**Results for carbon interstitials: density of states near the Fermi level and maximum shift of a host atom**

The following values of density of states near the Fermi level and maximum shift of a host atom were obtained from PBEsol calculations in Quantum ESPRESSO for 13 carbon interstitials.

| crystal | crystal structure | defect | DOS within 0.4 eV of the Fermi level (states/eV per atom) | max. shift of a host atom (Å) |
|---|---|---|---|---|
| TaC | P6_3mc | C interstitial, cell of 33 atoms | 0.3 | 1.674 |
| TiN | rock salt | C interstitial, cell of 33 atoms | 0.4 | 1.286 |
| Si4Ge3C | P-43m | C interstitial, cell of 33 atoms | 0.2 | 0.696 |
| Nb2CS | P6_3/mmc | C interstitial, cell of 33 atoms | 0.4 | 0.690 |
| MnTe | NiAs type | C interstitial, cell of 33 atoms | 0.9 | 0.559 |
| Nb | bcc | C interstitial, cell of 33 atoms | 1.1 | 0.421 |
| Si | I4_1/amd | C interstitial, cell of 33 atoms | 0.4 | 0.420 |
| Hf4Al3 | P6/mmm | C interstitial, cell of 29 atoms | 0.5 | 0.366 |
| WMo5 | P4/mmm | C interstitial, cell of 25 atoms | 0.6 | 0.363 |
| Zr2CN | P4/mmm | C interstitial, cell of 33 atoms | 0.3 | 0.316 |
| TiNb2Al9 | C2/m | C interstitial, cell of 37 atoms | 0.2 | 0.099 |
| Au | fcc | C interstitial, cell of 28 atoms | 0.3 | 0.098 |
| Ti2C | Fd-3m | C interstitial, cell of 25 atoms | 0.5 | 0.063 |

Among these crystals, the maximum shift of a host atom of the C interstitial in TaC is the largest, at 1.674 Å. That of the C interstitial in Ti2C is the smallest, at 0.063 Å. In this set of crystals, the density of states near the Fermi level does not follow the maximum shift of a host atom in any recognizable way. For the C interstitial in Nb and the C interstitial in Si, the maximum shift of a host atom is nearly equal (0.421 Å and 0.420 Å), while the density of states near the Fermi level differs markedly (1.1 states/eV per atom and 0.4 states/eV per atom).